Table of volume per atom and density: crystals with the zinc-blende structure

For 7 crystals with the zinc-blende structure, the volume per atom and density given here were computed at the HSE03 level using VASP. Unlike the other columns, the mean atomic mass is obtained from the formula rather than from the calculations.

| crystal | volume per atom (Å³) | mean atomic mass (u) | density (g/cm³) |
|---|---|---|---|
| HgSe | 29.91 | 139.8 | 7.8 |
| InAs | 28.66 | 94.9 | 5.5 |
| GaAs | 23.07 | 72.3 | 5.2 |
| BeTe | 22.49 | 68.3 | 5.0 |
| GaP | 20.52 | 50.3 | 4.1 |
| SiC | 10.28 | 20.0 | 3.2 |
| BN | 5.83 | 12.4 | 3.5 |

The volumes per atom range from 5.83 Å³ for BN to 29.91 Å³ for HgSe. Sorted by volume per atom, the crystals appear in exactly the same order as when sorted by mean atomic mass.